For 14 crystals of three elements, volume per atom, minimum optical phonon frequency and density of states near the Fermi level were computed using PBEsol in VASP, and the results are collected below.

```
crystal   structure  volume per atom (Å³)  min. optical phonon at Γ (cm⁻¹)  DOS within 0.2 eV of the Fermi level (states/eV per atom)
Sc2BN3        P-3m1                 9.227                          -505.69                                                        0.0
B2AsN          P3m1                 9.678                           173.48                                                        0.1
TaGaRu2     Heusler                14.383                           164.20                                                        0.1
SrZnO2       P4/mmm                13.744                          -246.56                                                        0.1
InB3P4        P-4m2                14.289                            67.72                                                        0.1
YScP2        P4/mmm                20.169                           131.55                                                        0.1
CoNiSi4      P4/mmm                12.645                           183.95                                                        0.2
MoSbN        P4/nmm                16.616                          -137.14                                                        0.3
ZrVC2         P-6m2                12.748                           270.99                                                        0.4
AuRhSn2       P-3m1                20.301                            84.23                                                        0.4
In2CoNi      P4/mmm                14.778                           113.89                                                        0.5
CaNi2Si2     I4/mmm                14.924                           141.88                                                        0.6
Mg2ScTa        Pmm2                20.117                            89.61                                                        1.0
Fe6NiPt      P4/mmm                11.805                           127.65                                                        1.0
```

Of all entries, ZrVC2 has the highest minimum optical phonon frequency (270.99 cm⁻¹) and Sc2BN3 the lowest (-505.69 cm⁻¹). Here the density of states near the Fermi level gives no useful hint about the minimum optical phonon frequency. The 3 crystals that contain nitrogen have a mean minimum optical phonon frequency of -156.45 cm⁻¹. The others average 102.65 cm⁻¹. Phonon table: frequencies listed as negative are imaginary. An imaginary frequency shows that this form of the structure is not stable.